For 15 films with (100) faces I calculated the mean nearest-neighbour distance and surface energy with PET-OMAD-S, running the calculations in UPET. The results are in the table that follows.

| crystal | crystal structure | film | mean nearest-neighbour distance (Å) | surface energy (J/m²) |
|---|---|---|---|---|
| MgHg4Te5(100) | I-4m2 | 6.9 Å | 2.770 | 0.21 |
| Pb5TeSe2S2(100) | I4mm | 6.5 Å | 2.752 | 0.50 |
| ZrAl3(100) | I4/mmm | 7.9 Å | 2.746 | 1.79 |
| LaAl3Au(100) | I4mm | 4.4 Å | 2.669 | 1.16 |
| TaWMo(100) | Fmm2 | 4.8 Å | 2.610 | 3.57 |
| WMoSi4(100) | C2/m | 4.1 Å | 2.510 | 2.41 |
| PtGe(100) | Pnma | 5.7 Å | 2.464 | 1.45 |
| NbIrSi(100) | Pnma | 9.6 Å | 2.463 | 3.32 |
| Pt2SiGe(100) | Pmn2_1 | 7.3 Å | 2.402 | 1.53 |
| AlCu(100) | C2/m | 6.0 Å | 2.392 | 1.52 |
| TiSiGe(100) | Fdd2 | 4.9 Å | 2.371 | 1.45 |
| Cu3Se2(100) | P-42_1m | 9.4 Å | 2.334 | 1.15 |
| Sc4InN5(100) | I4/m | 14.4 Å | 2.145 | 1.67 |
| ZnGeN2(100) | Pna2_1 | 5.5 Å | 1.803 | 1.55 |
| LiC(100) | Immm | 5.4 Å | 1.701 | 0.56 |

In this table I see no clear relation between the mean nearest-neighbour distance and the surface energy. In mean nearest-neighbour distance, PtGe(100) and NbIrSi(100) are nearly twins (2.464 Å and 2.463 Å). In surface energy they are not, with 1.45 J/m² for PtGe(100) and 3.32 J/m² for NbIrSi(100).